For 8 crystals of two elements, the shear modulus and bulk modulus given here were obtained from WC calculations carried out with GPAW 26.7.0. The mean atomic mass needs no calculation of the crystal and is obtained from the formula alone.

| crystal | mean atomic mass (u) | shear modulus (GPa) | bulk modulus (GPa) |
|---|---|---|---|
| MnFe (CsCl type) | 55.39 | 109.68 | 257.2 |
| NbP (I4_1md) | 61.94 | 114.39 | 201.8 |
| OsAs2 (Pnnm) | 113.36 | 126.97 | 182.7 |
| YZn (CsCl type) | 77.14 | 35.08 | 67.6 |
| LaZn (CsCl type) | 102.14 | 26.57 | 53.8 |
| Mg2Ge (antifluorite) | 40.41 | 43.51 | 52.7 |
| LiHg (CsCl type) | 103.77 | 19.47 | 38.7 |
| MgTe (zinc blende) | 75.95 | 11.44 | 36.4 |

Among the entries, OsAs2 has the highest shear modulus at 126.97 GPa, while MgTe has the lowest, at 11.44 GPa. There is a general tendency for the shear modulus to be higher in crystals whose bulk modulus is higher. MnFe and OsAs2 go against this: MnFe has the higher bulk modulus of the two (257.2 GPa against 182.7 GPa), yet its shear modulus is lower (109.68 GPa against 126.97 GPa).